### Calculated change in volume per atom, distance to the site's neighbours and maximum gap near the Fermi level of bismuth-doped crystals

The change in volume per atom, distance to the site's neighbours and maximum gap near the Fermi level given here for 10 bismuth-doped crystals are results of r2SCAN+D3(BJ) calculations run in VASP.

| crystal | crystal structure | defect | change in volume (%) | mean distance to neighbours (Å) | max. gap near the Fermi level (eV) |
|---|---|---|---|---|---|
| GeSiC2 | P-6m2 | Bi-doped, cell of 36 atoms | 6.5 | 2.14 | 0.92 |
| GaSe | R3m | Bi-doped, cell of 28 atoms | 1.3 | 2.66 | 0.86 |
| InSe | P-6m2 | Bi-doped, cell of 32 atoms | 1.2 | 2.86 | 0.54 |
| W2Te2SeS | P3m1 | Bi-doped, cell of 24 atoms | 1.6 | 2.86 | 0.41 |
| MoSeS | P-6m2 | Bi-doped, cell of 24 atoms | 5.3 | 2.64 | 0.30 |
| TiSnSeS3 | P3m1 | Bi-doped, cell of 24 atoms | 2.4 | 2.97 | 0.28 |
| Se | P3_121 | Bi-doped, cell of 27 atoms | −0.4 | 2.72 | 0.28 |
| GaTlTeSe | R3m | Bi-doped, cell of 28 atoms | 0.0 | 2.70 | 0.26 |
| In2TeSe | R3m | Bi-doped, cell of 28 atoms | 1.0 | 2.88 | 0.25 |
| Sb2Te2Se | R-3m | Bi-doped, cell of 35 atoms | 0.5 | 3.05 | 0.22 |

In general, the maximum gap near the Fermi level is smaller where the distance to the site's neighbours is larger. An exception appears when Bi-doped InSe is compared with Bi-doped GaTlTeSe. With a distance to the site's neighbours of 2.86 Å against 2.70 Å, Bi-doped InSe has the larger distance to the site's neighbours, while its maximum gap near the Fermi level (0.54 eV) is larger than that of Bi-doped GaTlTeSe (0.26 eV). Bi-doped Sb2Te2Se has the largest distance to the site's neighbours in the set, 3.05 Å, while Bi-doped GeSiC2 has the smallest distance to the site's neighbours, 2.14 Å.